I ran AM05 calculations in VASP for 9 crystals of space group I-4, and the table gives the resulting density and lattice parameter a. The mean atomic mass was not a result of the calculations but followed from the formula.

| crystal | mean atomic mass (u) | density (g/cm³) | a (Å) |
|---|---|---|---|
| Hf2SiGeO8 | 49 | 8.134 | 4.790 |
| CaZrTiPbO6 | 48 | 6.390 | 5.565 |
| SiGeSn2O8 | 39 | 6.388 | 4.770 |
| Zr2SiGeO8 | 34 | 5.593 | 4.817 |
| InAgGeSe4 | 87 | 5.535 | 5.755 |
| ZnAgSbO4 | 51 | 5.151 | 5.168 |
| YV2GaO8 | 32 | 4.986 | 4.825 |
| BNO4 | 15 | 3.021 | 4.030 |
| BeSO4 | 18 | 2.388 | 4.587 |

There was a general tendency for a higher mean atomic mass to go with a larger lattice parameter a. One exception was Hf2SiGeO8: its mean atomic mass was higher than that of YV2GaO8 (49 u against 32 u), yet its lattice parameter a was smaller (4.790 Å against 4.825 Å). The smallest lattice parameter a belonged to BNO4 (4.030 Å) and the largest lattice parameter a to InAgGeSe4 (5.755 Å).